Overview of maximum atomic spin moment and gap between filled and empty levels for point defects in crystals that contain oxygen

Below are 9 point defects in crystals that contain oxygen with their maximum atomic spin moment and gap between filled and empty levels. All values were calculated with RS-DDH in the unnamed plane-wave code. Bear in mind that the structures were relaxed with a different method, r2SCAN, before these runs.

```
crystal   crystal structure                      defect  max. spin moment of an atom (μB)  gap between filled and empty levels (eV)
Ca2Ga2O5               Ima2  Zn-doped, cell of 36 atoms                              0.19                                       1.2
ScVO4                I4_1/a  Pb-doped, cell of 24 atoms                              0.28                                       0.3
TaInO4                 P2/c  Ir-doped, cell of 24 atoms                              0.96                                       2.0
Y3TaO7                 Cmcm  Hf-doped, cell of 44 atoms                              0.27                                       0.0
MoO3                 P2_1/c  Ir-doped, cell of 32 atoms                              1.06                                       1.4
Sr2Ti3O8               C2/m  Ta-doped, cell of 26 atoms                              0.68                                       1.1
AlCuO2             P6_3/mmc  Pt-doped, cell of 32 atoms                              0.28                                       0.5
BiFeO3                  R3c  Ga-doped, cell of 40 atoms                              3.97                                       2.6
MgTi2O5                Cmcm  Cu-doped, cell of 48 atoms                              0.77                                       4.1
```

The table suggests that the maximum atomic spin moment tends to be larger in crystals whose gap between filled and empty levels is larger, at least as a rule. Zn-doped Ca2Ga2O5 has a larger gap between filled and empty levels than Pb-doped ScVO4 (1.2 eV against 0.3 eV), but its maximum atomic spin moment, 0.19 μB, is smaller than that of Pb-doped ScVO4, 0.28 μB. Cu-doped MgTi2O5 is another exception: its gap between filled and empty levels is larger than that of Ir-doped MoO3 (4.1 eV against 1.4 eV), yet its maximum atomic spin moment is smaller (0.77 μB against 1.06 μB). Of all the crystals here, Cu-doped MgTi2O5 has the largest gap between filled and empty levels (4.1 eV) and Hf-doped Y3TaO7 the smallest (0.0 eV).